### Calculated values: mean nearest-neighbour distance, electron affinity and layer spacing of sheets that contain sulfur

The table below lists the mean nearest-neighbour distance, electron affinity and layer spacing of 6 sheets that contain sulfur, calculated with r2SCAN+D3(BJ) in VASP.

```
crystal                              form  mean nearest-neighbour distance (Å)  electron affinity (eV)  layer spacing (Å)
Bi2S3              turned 180°, S over Bi                                2.773                    5.21              9.417
SnS2       turned 180°, S over a deeper S                                2.567                    5.21              5.989
ZrSn2S6                          2 layers                                2.560                    5.65              5.968
PtSnSe2S2                        2 layers                                2.465                    4.81              5.785
Pt2Se3S                          2 layers                                2.453                    4.67              5.372
HfS3                             2 layers                                2.322                    4.75              8.902
```

There is a general tendency for the electron affinity to be larger when the mean nearest-neighbour distance is larger. Against this tendency, the electron affinity of Bi2S3 is smaller than that of ZrSn2S6, 5.21 eV as opposed to 5.65 eV, even though Bi2S3 has the larger mean nearest-neighbour distance of the two (2.773 Å as opposed to 2.560 Å). Averaged over the 3 crystals that contain tin, the electron affinity is 5.22 eV. The remaining crystals give a mean of 4.88 eV. Values of the electron affinity extend from 5.65 eV in the case of ZrSn2S6 to 4.67 eV in the case of Pt2Se3S.